The table below lists the surface energy, minimum direct gap, ionisation energy and mean nearest-neighbour distance of 10 films with (11-20) faces that contain arsenic, calculated with r2SCAN in the unnamed code.

| crystal | crystal structure | film | surface energy (J/m²) | minimum direct gap (eV) | ionisation energy (eV) | mean nearest-neighbour distance (Å) |
|---|---|---|---|---|---|---|
| KHgAs(11-20) | P6_3/mmc | 6.8 Å | 0.40 | 0.449 | 4.0 | 2.81 |
| GaInBiAs(11-20) | R3m | 13.2 Å | 0.46 | 0.480 | 4.6 | 2.57 |
| CdGeAsP(11-20) | R3m | 10.2 Å | 0.27 | 0.267 | 5.0 | 2.41 |
| AlIn4Sb3As2(11-20) | R3m | 6.8 Å | 0.52 | 0.761 | 5.0 | 2.67 |
| Ga2BSbAs2(11-20) | P3m1 | 7.8 Å | 0.73 | 1.250 | 5.1 | 2.27 |
| GaInAs2(11-20) | R3m | 10.4 Å | 0.59 | 1.129 | 5.1 | 2.49 |
| ZnInAsTe(11-20) | R3m | 10.7 Å | 0.46 | 1.145 | 5.3 | 2.53 |
| GaAlAs2(11-20) | P3m1 | 12.0 Å | 0.71 | 1.798 | 5.5 | 2.43 |
| Al4Sb3As(11-20) | R3m | 4.3 Å | 0.53 | 2.044 | 5.5 | 2.53 |
| Ga5As2P3(11-20) | R3m | 4.0 Å | 0.63 | 2.288 | 5.7 | 2.31 |

The minimum direct gap and the surface energy tend to rise together: where the minimum direct gap is larger, the surface energy is usually higher too. An exception: Al4Sb3As(11-20) has a larger minimum direct gap than Ga2BSbAs2(11-20) (2.044 eV and 1.250 eV), but the surface energy of Al4Sb3As(11-20), 0.53 J/m², is lower than that of Ga2BSbAs2(11-20), 0.73 J/m². Of the crystals in the table, 5 contain gallium. Their mean surface energy is 0.62 J/m², against 0.44 J/m² for the others. The highest surface energy in the table belongs to Ga2BSbAs2(11-20), with 0.73 J/m². The lowest belongs to CdGeAsP(11-20), with 0.27 J/m².